Using PBE+D3(BJ) in the unnamed code, we computed the defect formation energy and maximum shift of a host atom of 17 point defects in crystals that contain selenium. The table summarizes these results.

```
crystal,crystal structure,defect,defect formation energy (eV),max. shift of a host atom (Å)
MoSeS,Cm,"Mo vacancy (next to 2 S and 4 Se), cell of 23 atoms",5.360,0.518
Hf4TiSe8S2,P3m1,"S-on-Hf antisite (site 1 of 4), cell of 45 atoms",5.205,0.121
TaMoSe2S2,P-6m2,"Se-on-Ta antisite, cell of 24 atoms",4.792,0.125
Hf2TeSe2S,P3m1,"S vacancy, cell of 23 atoms",4.593,0.035
Mo4Te3Se4S,P3m1,"S vacancy, cell of 47 atoms",3.723,0.080
Ti3Te2Se4,P-3m1,"Se vacancy (site 1 of 2), cell of 35 atoms",3.099,0.179
Al3Ga5Se8,P3m1,"Se vacancy (site 6 of 8), cell of 47 atoms",2.818,0.381
TiSn3Se4S4,P3m1,"Sn vacancy (site 1 of 3), cell of 47 atoms",2.780,1.074
Pt2Se3S,P-3m1,"Pt vacancy (site 1 of 3), cell of 35 atoms",2.468,0.123
VSe2,CdI2 type,"B interstitial, +1.5% biaxial strain in the (0001) plane, cell of 25 atoms",1.003,0.320
ZrHf3Se3S5,Cm,"Se-on-S antisite (site 2 of 5), cell of 24 atoms",0.552,0.027
Nb2Se3S,P3m1,"B interstitial, cell of 25 atoms",0.516,0.136
TaMoSeS3,P3m1,"Mo-on-Ta antisite, cell of 24 atoms",0.500,0.031
AuSe,C2/m,"Se-on-Au antisite (2-fold site), cell of 36 atoms",0.460,0.156
InSe,P6_3/mmc,"O interstitial, −4.5% biaxial strain in the (0001) plane, cell of 33 atoms",-0.157,0.861
ZrTiTeSe3,Pm,"Zr-on-Ti antisite, cell of 24 atoms",-0.627,0.104
Hf2Se3S,P3m1,"Hf interstitial, cell of 25 atoms",-1.273,0.167
```

The maximum shift of a host atom reaches its maximum of 1.074 Å for the Sn vacancy in TiSn3Se4S4. Its minimum, 0.027 Å, belongs to the Se-on-S antisite in ZrHf3Se3S5. We find no clear trend between the maximum shift of a host atom and the defect formation energy. The S-on-Hf antisite in Hf4TiSe8S2 and the Pt vacancy in Pt2Se3S nearly match in maximum shift of a host atom (0.121 Å against 0.123 Å). In defect formation energy they differ clearly (5.205 eV against 2.468 eV).

The defects are neutral. Their energies refer to atoms exchanged with the pure elements.